# Elastic constant C11, elastic constant C44 and shear modulus of crystals with the cubic perovskite structure

Below are 7 crystals with the cubic perovskite structure. Their elastic constant C11, elastic constant C44 and shear modulus come from calculations with RPBE in SIESTA. The mean atomic mass follows from the formula alone. It is not a result of the calculations.

```json
[
  {"crystal": "ZrSnO3", "C11 (GPa)": 268.0, "mean atomic mass (u)": 51.6, "C44 (GPa)": 61.39, "shear modulus (GPa)": 72},
  {"crystal": "CsCdCl3", "C11 (GPa)": 51.3, "mean atomic mass (u)": 70.3, "C44 (GPa)": 10.99, "shear modulus (GPa)": 13},
  {"crystal": "SrZrO3", "C11 (GPa)": 286.3, "mean atomic mass (u)": 45.4, "C44 (GPa)": 76.34, "shear modulus (GPa)": 88},
  {"crystal": "SrTiO3", "C11 (GPa)": 282.4, "mean atomic mass (u)": 36.7, "C44 (GPa)": 106.11, "shear modulus (GPa)": 103},
  {"crystal": "ZrGeO3", "C11 (GPa)": 297.0, "mean atomic mass (u)": 42.4, "C44 (GPa)": 53.61, "shear modulus (GPa)": 70},
  {"crystal": "RbHgF3", "C11 (GPa)": 94.8, "mean atomic mass (u)": 68.6, "C44 (GPa)": 10.88, "shear modulus (GPa)": 17},
  {"crystal": "RbCdF3", "C11 (GPa)": 88.9, "mean atomic mass (u)": 51.0, "C44 (GPa)": 12.56, "shear modulus (GPa)": 18}
]
```

The highest elastic constant C11 belongs to ZrGeO3, with 297.0 GPa. The lowest elastic constant C11 belongs to CsCdCl3, with 51.3 GPa. There is a trend in the table. Crystals with a higher mean atomic mass tend to have a lower elastic constant C11. ZrSnO3 and RbCdF3 go against this trend. The mean atomic mass of ZrSnO3 is higher (51.6 u against 51.0 u). But its elastic constant C11 is higher (268.0 GPa against 88.9 GPa). Compare ZrSnO3 and RbCdF3. Their mean atomic mass is nearly equal, at 51.6 u and 51.0 u. Their elastic constant C11 differs clearly, at 268.0 GPa and 88.9 GPa. We split the table into two groups. The 4 crystals that contain oxygen have a mean elastic constant C11 of 283.4 GPa. The others average 78.3 GPa.